# Calculated longitudinal speed of sound and estimated Vickers hardness for crystals of four elements

In the following table, 6 crystals of four elements are compared by their longitudinal speed of sound and estimated Vickers hardness. These values come from calculations with PET-OMat-S in UPET 0.3.1. The column with the mean atomic mass follows from the formula alone and is not a calculated result.

```
crystal     structure  longitudinal speed of sound (km/s)  mean atomic mass (u)  estimated Vickers hardness (GPa)
Al3GaB2P6        P31m                                7.96                  29.8                               9.4
B7Sb2As2P3        R3m                                7.64                  40.1                              16.5
AlGaBP3          P3m1                                7.40                  33.4                               8.7
InBAsP           Pmm2                                4.80                  57.9                               3.8
GaInBAs3         Imm2                                4.78                  70.0                               5.8
AlGa2Sb2P        P3m1                                4.58                  73.5                               4.8
```

In most cases, a crystal with a higher mean atomic mass has a lower longitudinal speed of sound. An exception is B7Sb2As2P3: its mean atomic mass is higher than that of AlGaBP3 (40.1 u against 33.4 u), yet its longitudinal speed of sound is higher (7.64 km/s against 7.40 km/s). Looking at the longitudinal speed of sound, the two ends of the range are Al3GaB2P6 with 7.96 km/s and AlGa2Sb2P with 4.58 km/s.